We calculated the densities of states near the Fermi level of 9 crystals of three elements. The method was PBE. The calculations ran in CP2K 2026.2. The crystal structures were relaxed beforehand with PBE+D3(BJ). The mean atomic mass was not calculated. It is taken from the formula.

| crystal | structure | DOS within 0.2 eV of the Fermi level (states/eV per atom) | mean atomic mass (u) |
|---|---|---|---|
| LiZr3Se6 | P-3m1 | 0.283 | 75 |
| Pt3Te2Se4 | P-3m1 | 0.344 | 128 |
| IrWO4 | P-6m2 | 0.955 | 73 |
| HfTeS2 | P2_1/m | 0.067 | 93 |
| Nb2Te3Se | P3m1 | 0.842 | 108 |
| NbMoS4 | Cm | 0.487 | 53 |
| VWS4 | R3m | 0.292 | 61 |
| NbTeSe | P-6m2 | 1.015 | 100 |
| ScNbS4 | P-6m2 | 0.615 | 44 |

The density of states near the Fermi level ranges from 0.067 states/eV per atom for HfTeS2 to 1.015 states/eV per atom for NbTeSe. Sort the crystals by mean atomic mass. The density of states near the Fermi level then follows no clear trend. Take the 4 crystals that contain niobium. Their densities of states near the Fermi level average 0.740 states/eV per atom. The remaining crystals average 0.388 states/eV per atom.